For 10 single layers, the table gives the mean nearest-neighbour distance and ionisation energy as calculated with LDA in the unnamed code.

```
crystal	mean nearest-neighbour distance (Å)	ionisation energy (eV)
WTe2	2.69	5.0
BSb	2.12	4.7
InS	2.49	6.6
WO2	2.02	6.6
WS2	2.39	5.9
MgHgBr4	2.67	7.0
GeP	2.32	5.8
WSe2	2.51	5.4
HfS2	2.51	6.4
BN	1.44	6.1
```

For ionisation energy, the values run between 4.7 eV for BSb and 7.0 eV for MgHgBr4. The ionisation energy does not follow the mean nearest-neighbour distance in any clear way here. WTe2 and MgHgBr4 have nearly the same mean nearest-neighbour distance (2.69 Å and 2.67 Å), but clearly different ionisation energies (5.0 eV and 7.0 eV).